Calculated minimum direct gaps of crystals that contain zirconium

Using GPAW with RPBE, the minimum direct gaps were computed for 16 crystals that contain zirconium. The table below summarises the results. Prior to these calculations, PBE had been used to relax the crystal structures. The mean atomic mass was determined from the chemical formula and not from the calculations.

```json
[
  {"crystal": "Zr2HfTiS8", "structure": "C2/m", "minimum direct gap (eV)": 0.22, "mean atomic mass (u)": 55.4},
  {"crystal": "Ba2ZrPbO6", "structure": "P4/mmm", "minimum direct gap (eV)": 0.64, "mean atomic mass (u)": 66.9},
  {"crystal": "KZrCuS3", "structure": "Cmcm", "minimum direct gap (eV)": 0.67, "mean atomic mass (u)": 48.3},
  {"crystal": "ZrSiC2", "structure": "P6_3mc", "minimum direct gap (eV)": 0.72, "mean atomic mass (u)": 35.8},
  {"crystal": "ZrTiO4", "structure": "Cmmm", "minimum direct gap (eV)": 2.27, "mean atomic mass (u)": 33.8},
  {"crystal": "ZrTi2Pb3O9", "structure": "P-3m1", "minimum direct gap (eV)": 2.29, "mean atomic mass (u)": 63.5},
  {"crystal": "Ba2ZrTiO6", "structure": "Fm-3m", "minimum direct gap (eV)": 2.36, "mean atomic mass (u)": 51.0},
  {"crystal": "ZrTiPb2O6", "structure": "Amm2", "minimum direct gap (eV)": 2.38, "mean atomic mass (u)": 64.9},
  {"crystal": "BaSrZrTiO6", "structure": "Pmmm", "minimum direct gap (eV)": 2.43, "mean atomic mass (u)": 46.0},
  {"crystal": "ZrAl2PbO6", "structure": "R32", "minimum direct gap (eV)": 2.80, "mean atomic mass (u)": 44.8},
  {"crystal": "PbZrO3", "structure": "Amm2", "minimum direct gap (eV)": 2.98, "mean atomic mass (u)": 69.3},
  {"crystal": "ZrHfPb2O6", "structure": "R3m", "minimum direct gap (eV)": 3.11, "mean atomic mass (u)": 78.0},
  {"crystal": "ZrHfPb2O6", "structure": "Cm", "minimum direct gap (eV)": 3.11, "mean atomic mass (u)": 78.0},
  {"crystal": "ZrTi3O8", "structure": "P3m1", "minimum direct gap (eV)": 3.45, "mean atomic mass (u)": 30.2},
  {"crystal": "NaLaZr2O6", "structure": "Pmm2", "minimum direct gap (eV)": 3.80, "mean atomic mass (u)": 44.0},
  {"crystal": "ZrHfO4", "structure": "Pc", "minimum direct gap (eV)": 3.93, "mean atomic mass (u)": 55.6}
]
```

Of the crystals in the table, ZrHfO4 had the largest minimum direct gap, at 3.93 eV, and Zr2HfTiS8 the smallest, at 0.22 eV. The minimum direct gap and the mean atomic mass did not appear to be related in any clear way for these crystals. For ZrTiO4 and ZrTi2Pb3O9, the minimum direct gap was close (2.27 eV and 2.29 eV), whereas the mean atomic mass was not: 33.8 u for ZrTiO4 and 63.5 u for ZrTi2Pb3O9.